For 13 crystals that contain aluminium I calculated the Sommerfeld coefficient and maximum lasting d-shell moment with PBEsol+DMFT, using w2dynamics, and the following table sets out the results. Before these calculations, the structures had been relaxed with another method, namely PBEsol. DMFT describes the paramagnet at 600 K. The mean atomic mass in the table is not a result of the calculations. It follows directly from the formula. Whether all of these crystals can actually be made is not something these calculations reveal, and some are known only on paper.

| crystal | structure | mean atomic mass (u) | Sommerfeld coefficient γ (mJ/(K²·mol of atoms)) | max. lasting moment of a d shell (μB) |
|---|---|---|---|---|
| Al2PtMo | P4/mmm | 86.2 | 2.01 | 0.400 |
| Nb2AlN | R-3m | 56.7 | 1.71 | 0.119 |
| Al5Co4Pt | P4/mmm | 56.6 | 0.87 | 0.150 |
| Al4Co3Ni2Ru3 | P2/m | 58.8 | 3.73 | 0.408 |
| Zr3Al3PdRh2 | P-62m | 74.1 | 1.30 | 0.023 |
| AlFe6Ge2 | P-62m | 56.4 | 22.12 | 1.369 |
| AlCo3 | Cu3Au type | 50.9 | 10.43 | 0.560 |
| Mn6AlGa | P4/mmm | 53.3 | 18.08 | 1.579 |
| MnAl2 | P4/mmm | 36.3 | 6.31 | 1.124 |
| Al2Co5 | R-3m | 49.8 | 21.71 | 1.421 |
| HfAlPd2 | I4/mmm | 104.6 | 1.30 | 0.020 |
| TaAlCoPt | P4mm | 115.5 | 1.69 | 0.246 |
| MnAl | CsCl type | 41.0 | 21.72 | 1.969 |

I find the largest maximum lasting d-shell moment for MnAl, at 1.969 μB, and the smallest for HfAlPd2, at 0.020 μB. Broadly, I see Sommerfeld coefficient and maximum lasting d-shell moment rising and falling together here, in the sense that a larger Sommerfeld coefficient tends to come with a larger maximum lasting d-shell moment. Not every pair fits. For AlFe6Ge2 and Mn6AlGa the Sommerfeld coefficient is 22.12 mJ/(K²·mol of atoms) and 18.08 mJ/(K²·mol of atoms), the maximum lasting d-shell moment 1.369 μB and 1.579 μB, so AlFe6Ge2 has the smaller maximum lasting d-shell moment in spite of its larger Sommerfeld coefficient. The 3 crystals that contain manganese have a mean maximum lasting d-shell moment of 1.557 μB, the others one of 0.472 μB.